Densities of states near the Fermi level of crystals that contain cobalt from calculation

We calculate the densities of states near the Fermi level of 14 crystals that contain cobalt with AM05, using SIESTA 5.4.2, and collect the results in the table below. Before these calculations, another method, PBE, relaxed the structures. Note the difference in origin: the calculations give the other values, while the formula gives the mean atomic mass.

```
crystal             DOS within 0.2 eV of the Fermi level (states/eV per atom)  mean atomic mass (u)
FeCoPt2 (I-4m2)                                                           0.9                   126
CoNiPdPt (Cmmm)                                                           1.3                   105
CoPd3 (Cu3Au type)                                                        1.7                    95
FeCoPd2 (I-4m2)                                                           1.1                    82
CoRh (R-3m)                                                               1.5                    81
CoNiCuMo (I-4m2)                                                          0.8                    69
Co3Cu5 (P-6m2)                                                            1.3                    62
MnGaCo2 (Heusler)                                                         0.6                    61
MnCoNi6 (Pmm2)                                                            1.2                    58
Fe4Co (I4/mmm)                                                            0.6                    56
Co2SeC (Pmn2_1)                                                           0.7                    52
Al4CoAg (R-3m)                                                            0.5                    46
Al2CoCu (R3m)                                                             0.8                    44
CoPO3 (P4mm)                                                              0.7                    28
```

Of all entries, CoPd3 shows the highest density of states near the Fermi level (1.7 states/eV per atom) and Al4CoAg the lowest (0.5 states/eV per atom). Sort the table by mean atomic mass, and the density of states near the Fermi level mostly increases along with it. FeCoPt2 and CoRh go against the tendency. The mean atomic mass of FeCoPt2 is higher (126 u, compared with 81 u), and still its density of states near the Fermi level is lower: 0.9 states/eV per atom compared with 1.5 states/eV per atom. Averaged over the 3 crystals that contain palladium, the density of states near the Fermi level comes to 1.4 states/eV per atom. The other crystals give a mean of 0.9 states/eV per atom. The mean atomic mass is 62 u for Co3Cu5 and 61 u for MnGaCo2, almost equal. The density of states near the Fermi level, however, is 1.3 states/eV per atom for Co3Cu5 and 0.6 states/eV per atom for MnGaCo2.